I ran PBE calculations in VASP for 11 crystals that contain barium, and the table collects the resulting density and volume per atom.

```
crystal	structure	density (g/cm³)	volume per atom (Å³)
BaSr2Hf4PbO12	I4/mmm	8.248	14.35
Ba2HfTiO6	P4/mmm	7.075	14.01
BaSr2Sn4PbO12	I4/mmm	6.982	14.11
Ba2LaTaO6	P4/mmm	6.739	17.01
Ba4ZrTiSn2O12	I4/mmm	6.451	14.39
BaAgO2	Cmcm	6.175	18.64
BaSrBi	Imm2	5.526	43.46
Ba2ZrTe4	I4/mmm	5.263	39.50
Ba4AlSn3	Pmm2	4.866	39.77
BaZnBO3F	P-6	4.684	14.21
Ba3BiP	P-6m2	4.288	50.49
```

The volume per atom and the density largely move against each other: the larger the one, the lower the other, as a rule. The tendency does not hold for BaAgO2 compared with BaZnBO3F. Although the volume per atom of BaAgO2 is larger (18.64 Å³ against 14.21 Å³), its density, 6.175 g/cm³, is higher than the 4.684 g/cm³ of BaZnBO3F. Although BaAgO2 has more volume per atom than BaZnBO3F, it ends up denser. Its atoms average 69.30 u, while those of BaZnBO3F average 40.07 u, and with density defined as mean atomic mass over volume per atom, this mass difference is what decides the matter.